## Crystals that contain scandium: computed longitudinal speed of sound, volume per atom, elastic constant C12 and Poisson's ratio

SevenNet-0 calculations with SevenNet were performed for 10 crystals that contain scandium, and the resulting longitudinal speed of sound, volume per atom, elastic constant C12 and Poisson's ratio are given in the table.

```
crystal                    longitudinal speed of sound (km/s)  volume per atom (Å³)  C12 (GPa)  Poisson's ratio
ScHfC2 (R-3m)                                             6.9                 12.84        130            0.258
ScN (rock salt)                                           8.6                 11.48        119            0.264
LaScO3 (cubic perovskite)                                 7.0                 13.55         86            0.275
ScFeBi2O6 (R3)                                            4.2                 13.45         79            0.285
Sc3In2N5 (R-3m)                                           6.8                 11.98        121            0.298
ScAlInBiO6 (R3)                                           5.6                 13.64         97            0.308
LuSc2AlO6 (P-6m2)                                         7.0                 12.13        142            0.321
ScNiSb (half-Heusler)                                     4.6                 19.15         74            0.354
ScInCu2O4 (P312)                                          5.7                 13.68         81            0.386
LiScRhSb (F-43m)                                          4.5                 16.81        111            0.420
```

In most cases, the volume per atom is larger where the Poisson's ratio is higher. One counterexample is found in LuSc2AlO6, whose Poisson's ratio is higher than that of LaScO3 (0.321 against 0.275) while its volume per atom is smaller (12.13 Å³ against 13.55 Å³). A further exception was found for Sc3In2N5 and ScHfC2. The higher Poisson's ratio was obtained for Sc3In2N5 (0.298 against 0.258), yet its volume per atom (11.98 Å³) is smaller than that of ScHfC2 (12.84 Å³). With 0.420, the Poisson's ratio of LiScRhSb is the highest in the set. The lowest Poisson's ratio, 0.258, is calculated for ScHfC2.